Here are 16 crystals that contain hafnium, and for each one we've got the formation energy and volume per atom, computed with PET-OMAD-S using UPET.

| crystal | structure | formation energy (eV/atom) | volume per atom (Å³) |
|---|---|---|---|
| Hf3Be | P6_3/mmc | 0.1099 | 18.37 |
| ScHf2Nb | Pmm2 | 0.0932 | 20.78 |
| Hf5Ti5Nb2 | Pc | 0.0719 | 18.85 |
| MgHfSb2 | R-3m | -0.3731 | 24.78 |
| ZrHfSi4 | F222 | -0.6339 | 16.01 |
| HfSi4PbN8 | Pm | -0.7735 | 12.28 |
| HfSnS4 | C2/c | -0.8575 | 23.69 |
| HfTi2SnS8 | C222 | -0.9963 | 22.45 |
| HfSe2 | P4_2/nmc | -1.0129 | 23.09 |
| HfTa2CN2 | P3m1 | -1.1977 | 10.96 |
| Hf2NbN2 | R3m | -1.4898 | 13.09 |
| HfNbN2 | P4/mmm | -1.5556 | 10.92 |
| ZrHf2N2 | R-3m | -1.6369 | 13.79 |
| HfTiN2 | P4/nmm | -1.9284 | 10.49 |
| HfTi3N4 | P4/mmm | -1.9353 | 9.92 |
| HfN | rock salt | -1.9356 | 11.37 |

- The highest formation energy in the table belongs to Hf3Be, at 0.1099 eV/atom, and the lowest to HfN, at -1.9356 eV/atom.
- Roughly speaking, crystals with a higher formation energy tend to have a larger volume per atom too.
- Hf3Be and HfSnS4 don't follow the trend. The formation energy of Hf3Be is 0.1099 eV/atom, that of HfSnS4 -0.8575 eV/atom, yet Hf3Be has the smaller volume per atom: 18.37 Å³ against 23.69 Å³.
- If you split off the 8 crystals that contain nitrogen, their average formation energy is -1.5566 eV/atom, compared with -0.4498 eV/atom for the others.